The substitution energy, change in volume per atom and distance to the site's neighbours of cadmium-doped crystals that contain silver

The 8 cadmium-doped crystals that contain silver in the table below are compared by their substitution energy, change in volume per atom and distance to the site's neighbours, which were computed with UPET at the PET-OMat-S level.

```json
[
  {"crystal": "MgZnAg6", "crystal structure": "P4/mmm", "defect": "Cd-doped, cell of 32 atoms", "substitution energy (eV)": 0.459, "change in volume (%)": 0.4, "mean distance to neighbours (Å)": 2.96},
  {"crystal": "Cu2AgSn", "crystal structure": "P-6m2", "defect": "Cd-doped, cell of 32 atoms", "substitution energy (eV)": 0.350, "change in volume (%)": -0.2, "mean distance to neighbours (Å)": 2.72},
  {"crystal": "MgAg", "crystal structure": "P4/mmm", "defect": "Cd-doped, +1.5% biaxial strain in the (001) plane, cell of 32 atoms", "substitution energy (eV)": 0.273, "change in volume (%)": 0.6, "mean distance to neighbours (Å)": 3.12},
  {"crystal": "AgInTe2", "crystal structure": "I-42d", "defect": "Cd-doped, cell of 32 atoms", "substitution energy (eV)": 0.251, "change in volume (%)": -0.4, "mean distance to neighbours (Å)": 2.86},
  {"crystal": "La2CuAgSi2", "crystal structure": "P-6m2", "defect": "Cd-doped, cell of 24 atoms", "substitution energy (eV)": 0.185, "change in volume (%)": 0.7, "mean distance to neighbours (Å)": 2.54},
  {"crystal": "InAg3", "crystal structure": "Cu3Au type", "defect": "Cd-doped, cell of 32 atoms", "substitution energy (eV)": 0.106, "change in volume (%)": 0.9, "mean distance to neighbours (Å)": 3.03},
  {"crystal": "LiAg2", "crystal structure": "P-3m1", "defect": "Cd-doped, cell of 27 atoms", "substitution energy (eV)": 0.016, "change in volume (%)": 1.5, "mean distance to neighbours (Å)": 2.89},
  {"crystal": "Ag2BrCl", "crystal structure": "Imma", "defect": "Cd-doped, cell of 32 atoms", "substitution energy (eV)": -0.490, "change in volume (%)": 1.8, "mean distance to neighbours (Å)": 2.73}
]
```

The two ends of the range of substitution energy are Cd-doped MgZnAg6, with the highest substitution energy of 0.459 eV, and Cd-doped Ag2BrCl, with the lowest substitution energy of -0.490 eV. Crystals with a higher substitution energy tend to have a smaller change in volume per atom, although this is a general tendency and not a strict rule. An example that breaks the trend is Cd-doped MgZnAg6, whose substitution energy of 0.459 eV is higher than the 0.251 eV of Cd-doped AgInTe2, but whose change in volume per atom of 0.4 % is larger than the -0.4 % of Cd-doped AgInTe2.

It is assumed that the defects are neutral, and the energies correspond to exchanging atoms with the pure elements.